The table lists the Fermi velocity and volume per atom of 8 crystals that contain nitrogen, all calculated with MS-PBEl in VASP.

```
crystal  structure  mean Fermi velocity (×10⁵ m/s)  volume per atom (Å³)
NbVN2         P3m1                             2.9                 11.90
NbAlN2        P3m1                             3.1                 12.04
RuWN2         P3m1                             3.7                 11.35
WMoN2         P3m1                             3.8                 11.71
TiN       P6_3/mmc                             4.9                 11.30
TiMoCN         R3m                             5.5                 10.05
HfTiCN         R3m                             6.9                 10.98
TiN      rock salt                             7.3                  9.59
```

- Of the crystals in the table, NbAlN2 has the largest volume per atom, at 12.04 Å³, while TiN (rock salt) has the smallest, at 9.59 Å³.
- On the whole, the Fermi velocity is lower where the volume per atom is larger, although the rule is not strict.
- One exception is NbAlN2, which has a larger volume per atom than NbVN2 (12.04 Å³ against 11.90 Å³) but a higher Fermi velocity (3.1 ×10⁵ m/s against 2.9 ×10⁵ m/s).
- A mean volume per atom of 10.48 Å³ belongs to the 4 crystals that contain titanium, and one of 11.75 Å³ to all the others.